## Results for point defects in crystals that contain selenium: substitution energy and distance to the site's neighbours

The table lists the substitution energy and distance to the site's neighbours of 13 point defects in crystals that contain selenium, calculated with MACE-MPA-0 in MACE.

| crystal | crystal structure | defect | substitution energy (eV) | mean distance to neighbours (Å) |
|---|---|---|---|---|
| Zn5Se2S3 | I-4m2 | Al-doped, cell of 50 atoms | -0.248 | 2.2966 |
| Ga2Se2S | Imm2 | As-doped, cell of 45 atoms | 1.422 | 2.4460 |
| Cu2ZnSnSe4 | I-42m | Mn-doped, cell of 32 atoms | -0.143 | 2.5287 |
| Ti5Se4 | I4/m | Cl-doped, cell of 27 atoms | 0.927 | 2.5941 |
| Zn3Ga2Se6 | R3 | Sb-doped, cell of 33 atoms | 1.995 | 2.6152 |
| RbAu3Se2 | P-3m1 | Sb-doped, cell of 36 atoms | 0.995 | 2.6390 |
| Sb2Te2Se | – | P-doped, sheet, cell of 35 atoms | 0.582 | 2.6438 |
| ZnCd4Te4Se | I-4m2 | Ga-doped, cell of 50 atoms | 0.623 | 2.7228 |
| Cd6Se5S | R3 | Sb-doped, cell of 24 atoms | 1.932 | 2.8445 |
| Sc4Se3S3 | – | Sn-doped, sheet, cell of 20 atoms | 3.500 | 2.8678 |
| MgHgSe2 | P6_3mc | Br-doped, cell of 32 atoms | -0.288 | 2.9655 |
| Ca4Te3Se | Pm-3m | Sb-doped, cell of 32 atoms | 2.297 | 3.1796 |
| Pb6Te2SeS3 | P2/m | In-doped, cell of 24 atoms | 0.374 | 3.1862 |

Sorting by the substitution energy leaves the distance to the site's neighbours without a clear pattern. Of all entries, Sn-doped Sc4Se3S3 reaches the highest substitution energy (3.500 eV) and Br-doped MgHgSe2 the lowest (-0.288 eV).